For 14 crystals that contain zirconium, the formation energy and density of states near the Fermi level were calculated with PBEsol in Quantum ESPRESSO and are given in the table. The mean atomic mass is given by the composition and needs no calculation.

| crystal | mean atomic mass (u) | formation energy (eV/atom) | DOS within 0.2 eV of the Fermi level (states/eV per atom) |
|---|---|---|---|
| ZrTe (zinc blende) | 109 | -0.043 | 1.570 |
| ZrCu (Cmcm) | 77 | -0.150 | 0.919 |
| ZrVN2 (P4/mmm) | 43 | -1.434 | 0.745 |
| ZrTiV2N4 (Pmm2) | 37 | -1.512 | 0.613 |
| ZrTi2PbO6 (I-42m) | 49 | -2.607 | 0.578 |
| CsZrBr3 (P6_3/mmc) | 93 | -1.583 | 0.506 |
| ZrTi2MoN4 (P4/mmm) | 42 | -1.504 | 0.499 |
| ZrHfCr2N4 (Pmm2) | 54 | -0.990 | 0.498 |
| Zr2TaC2 (P6_3/mmc) | 77 | -0.687 | 0.432 |
| ZrPtSiP (P4/nmm) | 86 | -0.779 | 0.425 |
| ZrTi3N4 (Pm-3m) | 36 | -1.890 | 0.411 |
| Zr2TiN3 (Immm) | 45 | -1.915 | 0.390 |
| Zr2Ta3C5 (R-3m) | 79 | -0.797 | 0.275 |
| ZrHfGe2 (P4/mmm) | 104 | -0.733 | 0.247 |

The table shows no clear relation between the density of states near the Fermi level and the formation energy. The values of density of states near the Fermi level span from 1.570 states/eV per atom for ZrTe down to 0.247 states/eV per atom for ZrHfGe2.